## Computed electron affinity and ionisation energy: films with (111) faces that contain oxygen

For 13 films with (111) faces that contain oxygen, electron affinity and ionisation energy were calculated with PBEsol, using VASP.

\begin{tabular}{lrrrr}
\hline
crystal & crystal structure & film & electron affinity (eV) & ionisation energy (eV) \\
\hline
Li2O(111) & – & 13 Å, Li at the surface & 0.92 & 3.933 \\
KNa3O2(111) & – & 13 Å, K at the surface & 1.09 & 1.644 \\
Na2O(111) & antifluorite & 9.6 Å & 1.49 & 3.100 \\
Na2Li8O5(111) & – & 13 Å, Na at the surface & 1.51 & 1.680 \\
Na3LiO2(111) & – & 13 Å, Li at the surface & 2.15 & 4.284 \\
Li8Cu2O5(111) & – & 13 Å, Cu at the surface & 3.84 & 3.926 \\
Na3AgO2(111) & – & 13 Å, Ag at the surface & 4.33 & 4.465 \\
CeO2(111) & fluorite & 9.3 Å & 4.39 & 6.319 \\
Cu2O(111) & Pn-3m & 4.9 Å & 4.45 & 5.225 \\
Ag8SeO3(111) & – & 11 Å, Se at the surface & 4.46 & 5.098 \\
Ag2O(111) & Pn-3m & 8.1 Å & 4.57 & 5.132 \\
Ag8SO3(111) & – & 11 Å, S at the surface & 4.57 & 5.198 \\
Li8Ag2O5(111) & – & 13 Å, Ag at the surface & 4.59 & 4.699 \\
\hline
\end{tabular}

Where the electron affinity is larger, the ionisation energy is usually higher too. The trend fails for Li8Ag2O5(111) against CeO2(111). Electron affinity: 4.59 eV and 4.39 eV. Ionisation energy: 4.699 eV and 6.319 eV. So Li8Ag2O5(111) has the larger electron affinity, yet its ionisation energy is lower. Among the 5 crystals that contain silver, the mean electron affinity is 4.50 eV. Among the others it is 2.48 eV. The electron affinity is largest for Li8Ag2O5(111), at 4.59 eV, and smallest for Li2O(111), at 0.92 eV.